For 9 crystals of space group P6_3/mmc that contain oxygen I calculated the density and volume per atom with MACE-MPA-0, using MACE. The results are in the table. The mean atomic mass was derived from the formula rather than from the runs.

| crystal | density (g/cm³) | volume per atom (Å³) | mean atomic mass (u) |
|---|---|---|---|
| NaYO2 | 3.44 | 17.4 | 35.97 |
| TlCuO2 | 7.78 | 16.0 | 74.98 |
| YCuO2 | 4.82 | 15.9 | 46.11 |
| ScAuO2 | 7.98 | 14.2 | 68.48 |
| GaInO2 | 6.71 | 13.4 | 54.14 |
| GaAuO2 | 9.81 | 12.6 | 74.67 |
| GaAgO2 | 6.93 | 12.6 | 52.40 |
| InFeO3 | 5.84 | 12.4 | 43.73 |
| GaCuO2 | 5.98 | 11.5 | 41.32 |

Across these crystals, knowing the density told little about the volume per atom. Density is the mean atomic mass divided by the volume per atom. With the mass in u and the volume in Å³, multiplying by 1.6605 gives g/cm³. In terms of volume per atom, NaYO2 was at the top with 17.4 Å³ and GaCuO2 at the bottom with 11.5 Å³.